Maximum atomic spin moment and volume per atom in a set of crystals that contain iron

Below are the maximum atomic spin moment and volume per atom of 13 crystals that contain iron. They were calculated with PBE. The program was VASP.

| crystal | max. spin moment of an atom (μB) | volume per atom (Å³) |
|---|---|---|
| FeNi3B3 (Cc) | 1.23 | 8.53 |
| Fe2NiC2 (Pnnm) | 1.92 | 8.80 |
| FeMoB2 (I4_1md) | 1.70 | 9.37 |
| V6Fe11B5 (C2/m) | 1.92 | 10.31 |
| Fe3Co (Fm-3m) | 2.61 | 11.51 |
| Lu2Fe12P7 (P-6) | 1.30 | 11.83 |
| Fe5Cu3 (I4/mmm) | 2.57 | 11.87 |
| YFe3NiC (P6/mmm) | 1.62 | 12.38 |
| Cr5FeAs3 (Imm2) | 2.57 | 13.34 |
| Nb2Fe3Ge (P6_3/mmc) | 1.69 | 13.72 |
| LuFe6Ge6 (P6/mmm) | 1.88 | 13.92 |
| Zr9Fe2P4 (P4/mbm) | 0.00 | 17.83 |
| Ca5Fe2Ge2 (Pbam) | 2.25 | 24.73 |

Fe3Co has the largest maximum atomic spin moment in the table, at 2.61 μB. Zr9Fe2P4 has the smallest, at 0.00 μB. No clear link between the maximum atomic spin moment and the volume per atom appears in this table. PBE usually gives volumes slightly larger than measured. Its densities are therefore slightly too low.